## Calculated minimum optical phonon frequency, bulk modulus and mean nearest-neighbour distance of crystals of space group P2_1/m

This table collects minimum optical phonon frequency, bulk modulus and mean nearest-neighbour distance for 17 crystals of space group P2_1/m, all obtained from MACE-MPA-0 calculations in MACE.

| crystal | min. optical phonon at Γ (cm⁻¹) | bulk modulus (GPa) | mean nearest-neighbour distance (Å) |
|---|---|---|---|
| Ti3CN2 | 163.57 | 276.1 | 2.112 |
| Ru2SiGe | 110.15 | 194.3 | 2.472 |
| Ti2NiPtSi2 | 96.67 | 179.2 | 2.423 |
| CoPdSi2 | 110.23 | 164.0 | 2.316 |
| ZrHfCuP | 91.26 | 158.3 | 2.517 |
| ZrTiSi2 | 132.84 | 149.8 | 2.530 |
| Ni2SiGe | 121.69 | 149.6 | 2.313 |
| Zr2NiPt | 60.50 | 134.0 | 2.718 |
| CoCuAg | 70.05 | 119.5 | 2.524 |
| TiVO4 | 34.27 | 106.8 | 1.822 |
| MnCrO4 | 52.05 | 103.2 | 1.923 |
| LaScO3 | 99.29 | 96.0 | 2.104 |
| Hf2GeN4 | 73.51 | 95.2 | 1.953 |
| BaTiAl2O6 | -208.34 | 48.0 | 1.873 |
| Pb2SeS | 22.96 | 46.2 | 3.028 |
| Sn3Te2 | 13.89 | 31.2 | 3.083 |
| Na5InGe2 | 38.67 | 18.7 | 2.900 |

Crystals with a higher bulk modulus mostly have a higher minimum optical phonon frequency as well. The tendency does not hold for Ti2NiPtSi2 and Ni2SiGe. Although Ti2NiPtSi2 has the higher bulk modulus, 179.2 GPa against 149.6 GPa, its minimum optical phonon frequency of 96.67 cm⁻¹ is lower than the 121.69 cm⁻¹ of Ni2SiGe. The extremes of minimum optical phonon frequency are 163.57 cm⁻¹ for Ti3CN2 and -208.34 cm⁻¹ for BaTiAl2O6. For the 4 crystals that contain oxygen, the mean minimum optical phonon frequency is -5.68 cm⁻¹, compared with 85.08 cm⁻¹ for the others. In the table below, negative phonon frequencies denote imaginary modes. An imaginary mode indicates that the structure is not stable in this form. Caveat: these results do not establish that every crystal here can be made. Some exist only on paper.